Using UPET 0.3.1 with PET-OMAD-S, I calculated the mean nearest-neighbour distance, maximum zone-centre phonon frequency without LO shift, elastic constant C13 and elastic constant C33 of 11 crystals of space group P3m1 that contain sulfur, as listed below.

| crystal | mean nearest-neighbour distance (Å) | max. phonon at Γ, no LO shift (cm⁻¹) | C13 (GPa) | C33 (GPa) |
|---|---|---|---|---|
| Ga2CS | 2.07 | 615.3 | 30.29 | 156 |
| ScCuS2 | 2.32 | 372.8 | 60.10 | 155 |
| Zn6CdHgS8 | 2.35 | 341.3 | 44.70 | 137 |
| Zn6Te2SeS3 | 2.39 | 320.2 | 34.31 | 125 |
| Zn3Cd3TeS5 | 2.40 | 330.5 | 41.76 | 110 |
| Zn3Hg3Se5S | 2.49 | 308.2 | 40.19 | 109 |
| Cd2HgS3 | 2.53 | 288.3 | 43.78 | 91 |
| ZnCd3Hg2Se5S | 2.57 | 278.2 | 38.61 | 94 |
| MgHg3Te2S2 | 2.61 | 332.7 | 34.52 | 78 |
| Bi8Se3S | 2.99 | 210.2 | 38.05 | 61 |
| Pb3TeSeS | 3.04 | 175.8 | 40.12 | 63 |

The elastic constant C33 and the mean nearest-neighbour distance tended to move in opposite directions: where the elastic constant C33 was higher, the mean nearest-neighbour distance was mostly smaller. ZnCd3Hg2Se5S and Cd2HgS3 did not fit this. The elastic constant C33 of ZnCd3Hg2Se5S was higher (94 GPa against 91 GPa), but its mean nearest-neighbour distance was larger, 2.57 Å against 2.53 Å. Pb3TeSeS had the largest mean nearest-neighbour distance in the table (3.04 Å), and Ga2CS had the smallest mean nearest-neighbour distance (2.07 Å).